**Summary of density of states near the Fermi level, lattice parameter a and Fermi velocity for crystals of space group P4/mmm**

The table below lists the density of states near the Fermi level, lattice parameter a and Fermi velocity of 7 crystals of space group P4/mmm, calculated at the SG4 level with VASP 6.6.1. The mean atomic mass is derived from the formula, not from the calculations.

| crystal | mean atomic mass (u) | DOS within 0.2 eV of the Fermi level (states/eV per atom) | a (Å) | mean Fermi velocity (×10⁵ m/s) |
|---|---|---|---|---|
| TaCuIr2 | 157.2 | 0.19 | 3.9718 | 5.557 |
| NbRhIr2 | 145.1 | 0.41 | 3.8732 | 6.089 |
| TaCo2Cu | 90.6 | 0.17 | 3.7888 | 4.167 |
| NbCo2Rh | 78.4 | 0.86 | 3.7018 | 3.127 |
| TaAl2Cu | 74.6 | 0.26 | 3.9325 | 6.564 |
| Sc2ZnGa | 56.3 | 0.67 | 4.6826 | 3.490 |
| Sc2AlGa | 46.7 | 0.42 | 4.7218 | 3.964 |

TaAl2Cu shows the highest Fermi velocity in the table, at 6.564 ×10⁵ m/s, whilst NbCo2Rh shows the lowest, at 3.127 ×10⁵ m/s. There is a general tendency for the Fermi velocity to be lower where the density of states near the Fermi level is higher. NbRhIr2 and TaCo2Cu are an exception: the density of states near the Fermi level of NbRhIr2 is higher (0.41 states/eV per atom against 0.17 states/eV per atom), but its Fermi velocity of 6.089 ×10⁵ m/s is higher than that of TaCo2Cu (4.167 ×10⁵ m/s). Averaged over the 3 crystals that contain tantalum, the Fermi velocity is 5.429 ×10⁵ m/s. For the others the mean is 4.168 ×10⁵ m/s.